Below are vdW-DF-cx values of Debye temperature and elastic constant C44 for 11 crystals of two elements, all calculated with SIESTA 5.4.2.

```
crystal    structure  elastic Debye temperature (K)  C44 (GPa)
ScN        rock salt                            903     167.72
ScAl3     Cu3Au type                            615      73.01
CaS        rock salt                            468      33.83
SnC      zinc blende                            451     104.79
TaIr3     Cu3Au type                            440     282.04
HfIr3     Cu3Au type                            377     226.92
CuIr         WC type                            337      53.53
LuS        rock salt                            289      19.75
PbS        rock salt                            229      18.05
SnTe       rock salt                            212      12.86
CdTe     zinc blende                            149      17.30
```

Across the table, a higher Debye temperature and a higher elastic constant C44 generally occur together. Compared with TaIr3, ScAl3 has a higher Debye temperature (615 K versus 440 K) and yet a lower elastic constant C44 (73.01 GPa versus 282.04 GPa).